For each of 13 crystals of space group C222, the shear modulus, lattice parameter c and bulk modulus given in the table were obtained from GFN1-xTB calculations carried out with tblite 0.8.0.

<table>
<tr><th>crystal</th><th>shear modulus (GPa)</th><th>c (Å)</th><th>bulk modulus (GPa)</th></tr>
<tr><td>AlGaIn4As2P4</td><td>22.69</td><td>5.87</td><td>66</td></tr>
<tr><td>Si8GeSnC10</td><td>125.57</td><td>4.52</td><td>196</td></tr>
<tr><td>In3AsP2</td><td>21.04</td><td>6.00</td><td>62</td></tr>
<tr><td>Al6SbAsP4</td><td>29.89</td><td>5.61</td><td>69</td></tr>
<tr><td>Ti8C3N</td><td>72.93</td><td>5.94</td><td>207</td></tr>
<tr><td>In3As2P</td><td>16.71</td><td>6.04</td><td>58</td></tr>
<tr><td>AlGaInP3</td><td>33.98</td><td>5.70</td><td>72</td></tr>
<tr><td>Al2Ga3InAs6</td><td>23.63</td><td>5.73</td><td>51</td></tr>
<tr><td>Al4GaInP6</td><td>34.61</td><td>5.65</td><td>71</td></tr>
<tr><td>Al4GaInAs6</td><td>23.00</td><td>5.70</td><td>64</td></tr>
<tr><td>Al4Ga2SbAs4P</td><td>27.48</td><td>5.68</td><td>65</td></tr>
<tr><td>Si4GeSn</td><td>35.84</td><td>5.73</td><td>78</td></tr>
<tr><td>Al3As2P</td><td>31.58</td><td>5.56</td><td>69</td></tr>
</table>

Crystals with a higher shear modulus tend to have a higher bulk modulus as well, although the trend is not without exceptions. Al2Ga3InAs6 and AlGaIn4As2P4 go against this tendency. Al2Ga3InAs6 has the higher shear modulus of the two (23.63 GPa against 22.69 GPa). Yet its bulk modulus is lower: 51 GPa against 66 GPa.